**Calculated surface energy and work function for films that contain silicon**

Using Quantum ESPRESSO 7.5 with PBE, we computed the surface energy and work function of 10 films that contain silicon. The table gives the values.

<table>
<tr><th>crystal</th><th>crystal structure</th><th>film</th><th>surface energy (J/m²)</th><th>work function (eV)</th></tr>
<tr><td>Nb2SiC(110)</td><td>P4/mmm</td><td>9.7 Å</td><td>0.3</td><td>4.62</td></tr>
<tr><td>Si5C(11-20)</td><td>P3m1</td><td>5.4 Å</td><td>0.9</td><td>4.89</td></tr>
<tr><td>SiGe2Pb3C6(10-10)</td><td>P31m</td><td>15.6 Å</td><td>0.9</td><td>4.71</td></tr>
<tr><td>CoAuSi2(010)</td><td>Pmn2_1</td><td>11.0 Å</td><td>1.2</td><td>4.81</td></tr>
<tr><td>TiPtSi2(010)</td><td>Pmc2_1</td><td>14.0 Å</td><td>1.3</td><td>4.76</td></tr>
<tr><td>PtSi(010)</td><td>Pnma</td><td>7.3 Å</td><td>1.4</td><td>4.88</td></tr>
<tr><td>ZrSiGe(010)</td><td>Fdd2</td><td>11.4 Å</td><td>1.6</td><td>3.53</td></tr>
<tr><td>ZrTiSi4(110)</td><td>F222</td><td>4.3 Å</td><td>1.7</td><td>3.57</td></tr>
<tr><td>WSi2(101)</td><td>I4/mmm</td><td>12.0 Å</td><td>2.1</td><td>5.03</td></tr>
<tr><td>NiIrSi2(010)</td><td>Pmc2_1</td><td>11.9 Å</td><td>2.6</td><td>4.66</td></tr>
</table>

We found no clear connection between the work function and the surface energy of these crystals. The work function hardly separated Nb2SiC(110) (4.62 eV) from NiIrSi2(010) (4.66 eV). The surface energy did: 0.3 J/m² for Nb2SiC(110), 2.6 J/m² for NiIrSi2(010).